# Calculated minimum optical phonon frequency, Young's modulus, volume per atom and density for crystals of space group P3m1

For 12 crystals of space group P3m1, the table gives the minimum optical phonon frequency, Young's modulus, volume per atom and density as calculated with PET-OMat-S in UPET 0.3.1.

```
crystal      min. optical phonon at Γ (cm⁻¹)  Young's modulus (GPa)  volume per atom (Å³)  density (g/cm³)
Si3Sn2C                                   53                  103.2                 21.28              4.3
Ba2SbI                                    40                   10.4                 53.44              4.1
Hf2VCN2                                   95                  389.4                 11.00             11.3
TiNbV2N4                                 128                  198.1                 11.21              5.5
TiInAs2                                   35                   22.6                 27.11              4.8
ScAlP2                                    69                   41.9                 23.51              2.4
AlIn5As3P3                                31                   75.8                 26.97              4.7
HfSnC2                                    41                  151.5                 16.21              8.2
MnFe2Co                                  148                  288.1                 10.31              9.1
Co2NiMo2Si4                               63                  116.7                 13.87              6.4
CuAuI2                                    22                   29.4                 31.18              6.8
InAgAu4Sn6                                22                   29.1                 24.84              9.6
```

We find the highest Young's modulus for Hf2VCN2, at 389.4 GPa, and the lowest Young's modulus for Ba2SbI, at 10.4 GPa. Where the Young's modulus is higher, the volume per atom tends to be smaller. Hf2VCN2 and MnFe2Co break the tendency. The Young's modulus is higher for Hf2VCN2 (389.4 GPa, against 288.1 GPa), while the volume per atom is larger for Hf2VCN2 (11.00 Å³, against 10.31 Å³). Such calculations say nothing about whether each crystal can be made. Some of the crystals listed exist only on paper.